### Mean nearest-neighbour distance and surface energy of films with (110) faces

Using UPET with PET-OMat-S, we obtained the mean nearest-neighbour distance and surface energy of 11 films with (110) faces, listed in the table below.

| crystal | crystal structure | film | mean nearest-neighbour distance (Å) | surface energy (J/m²) |
|---|---|---|---|---|
| LaPtGe(110) | I4_1md | 6.0 Å | 2.636 | 0.933 |
| Mn2GaCo(110) | F-43m | 8.0 Å | 2.451 | 1.842 |
| GaN(110) | zinc blende | 11.3 Å | 1.933 | 1.744 |
| ThSiO4(110) | I4_1/amd | 5.0 Å | 1.770 | 1.025 |
| AlGaIrRu(110) | P4mm | 6.3 Å | 2.574 | 1.823 |
| ScAg(110) | CsCl type | 9.7 Å | 2.865 | 1.019 |
| Al2RhIr(110) | P4/mmm | 4.2 Å | 2.575 | 1.943 |
| GaCo(110) | CsCl type | 10.2 Å | 2.460 | 1.330 |
| Ti3Mo4(110) | C2/m | 12.7 Å | 2.566 | 2.404 |
| Cr3Se4(110) | C2/m | 7.0 Å | 2.461 | 0.523 |
| Al5CoRu4(110) | P4/mmm | 8.3 Å | 2.544 | 2.087 |

The mean nearest-neighbour distance and the surface energy show no clear relation in this table. At the top of the mean nearest-neighbour distance range stands ScAg(110) with 2.865 Å. At the bottom stands ThSiO4(110) with 1.770 Å. For Mn2GaCo(110) the mean nearest-neighbour distance is 2.451 Å and the surface energy 1.842 J/m². For Cr3Se4(110) the values are 2.461 Å and 0.523 J/m², close in the first and clearly different in the second.